The table lists 16 crystals of space group Pmmm. For each, it gives the mean nearest-neighbour distance, bulk modulus, transverse speed of sound and shear modulus. All values were calculated with PET-OMAD-S in UPET 0.3.1.

```
crystal	mean nearest-neighbour distance (Å)	bulk modulus (GPa)	transverse speed of sound (km/s)	shear modulus (GPa)
Ta3VC4	2.163	300.81	3.62	167
PdIr	2.685	263.37	2.66	124
HfTaB4	2.003	249.40	4.12	203
TiTaW2	2.752	207.11	1.76	48
YNbB4	2.032	206.68	5.50	183
Sc4AlInN6	2.186	201.84	5.09	132
YSc2AlN4	2.170	195.96	5.30	135
TiTaMo2	2.704	191.54	2.02	45
MgTiB4	1.968	175.45	7.15	184
Ta2AlCu	2.721	166.89	2.18	58
Ta3Al5	2.734	143.07	3.12	86
Ti3TaSi2Ge2	2.590	138.66	2.51	45
Ti3VSi2Ge2	2.565	132.75	2.34	31
ZrTiSi2	2.700	124.20	3.09	49
Al2AsP	2.522	93.64	3.29	42
LiLaGeP2	2.598	61.88	1.94	19
```

A larger mean nearest-neighbour distance mostly goes with a lower transverse speed of sound. The link is not strict. Ta3Al5 and LiLaGeP2 break this trend. Ta3Al5 has the larger mean nearest-neighbour distance of the two, 2.734 Å against 2.598 Å. Yet its transverse speed of sound is higher: 3.12 km/s against 1.94 km/s. ZrTiSi2 and Ti3VSi2Ge2 likewise go against the tendency. The mean nearest-neighbour distance of ZrTiSi2 is 2.700 Å, and that of Ti3VSi2Ge2 is 2.565 Å. The larger mean nearest-neighbour distance belongs to ZrTiSi2. Even so, ZrTiSi2 has the higher transverse speed of sound. Its value is 3.09 km/s, compared with 2.34 km/s for Ti3VSi2Ge2.